### Volume per atom and density of states near the Fermi level of crystals of three elements

This table covers 14 crystals of three elements. Their volume per atom and density of states near the Fermi level were calculated in the unnamed code at the PBEsol level.

\begin{tabular}{lrr}
\hline
crystal & volume per atom (Å³) & DOS within 0.2 eV of the Fermi level (states/eV per atom) \\
\hline
InPb4Te5 (I4/mmm) & 32.70 & 0.16 \\
Ga2Pb2Te5 (Cm) & 32.47 & 0.17 \\
MgCuBi (P4/nmm) & 20.81 & 0.20 \\
Th2SbN2 (I4/mmm) & 21.92 & 0.21 \\
Al5Cu4Ag (Cm) & 14.31 & 0.22 \\
ZrTiGe2 (R-3m) & 18.29 & 0.27 \\
InAuSn (I4/mmm) & 22.63 & 0.44 \\
AgAu2Sn (P-6m2) & 21.14 & 0.51 \\
Zr3Ag3Au2 (Pmm2) & 18.47 & 0.59 \\
Ti6Si2Ge (P-62m) & 15.51 & 0.61 \\
MgHfSi (P6\_3/mmc) & 17.33 & 0.66 \\
TaNbCo6 (P-6m2) & 11.55 & 0.92 \\
ZrNi4Sn (F-43m) & 13.31 & 0.95 \\
TiNb2Al (P4/mmm) & 16.64 & 1.02 \\
\hline
\end{tabular}

- The largest volume per atom in the table belongs to InPb4Te5 (32.70 Å³), the smallest to TaNbCo6 (11.55 Å³).
- Across the table, density of states near the Fermi level and volume per atom mostly move in opposite directions, a higher density of states near the Fermi level usually meaning a smaller volume per atom.
- Compare Zr3Ag3Au2 and Al5Cu4Ag: Zr3Ag3Au2 has the higher density of states near the Fermi level, 0.59 states/eV per atom against 0.22 states/eV per atom, yet its volume per atom of 18.47 Å³ is larger than the 14.31 Å³ found for Al5Cu4Ag.